We ran PBE calculations in CP2K on 11 crystals of space group P2_1/m, and what you see in the table are the resulting formation energy and lattice parameter b. The mean atomic mass column is just worked out from the formula of each crystal.

| crystal | formation energy (eV/atom) | mean atomic mass (u) | b (Å) |
|---|---|---|---|
| CoPt3Si4 | -0.6337 | 94.6 | 3.55 |
| NbWSi4 | -0.3683 | 64.8 | 4.61 |
| TaNbS5 | -0.7660 | 62.0 | 4.55 |
| CoNi2PtSi4 | -0.5251 | 60.5 | 3.40 |
| TiPdSi2 | -0.4906 | 52.6 | 3.53 |
| Ti2Ni2SiGe | -0.7515 | 52.3 | 3.70 |
| ZrTiS4 | -1.3793 | 44.6 | 3.73 |
| LaHO2 | -2.5538 | 43.0 | 3.97 |
| ZrNbO4 | -2.8246 | 41.4 | 3.59 |
| Si3Ge | 0.0287 | 39.2 | 3.90 |
| YSc2N3 | -1.8838 | 36.8 | 3.29 |

Among these crystals, NbWSi4 has the largest lattice parameter b, 4.61 Å, while YSc2N3 has the smallest, 3.29 Å. So here the mean atomic mass doesn't follow the lattice parameter b in any obvious way. Take the 3 crystals that contain niobium. Their mean lattice parameter b is 4.25 Å. For the remaining crystals it's 3.63 Å. So two crystals can match in lattice parameter b and still differ in mean atomic mass: CoPt3Si4 and ZrNbO4 have 3.55 Å and 3.59 Å, but 94.6 u and 41.4 u.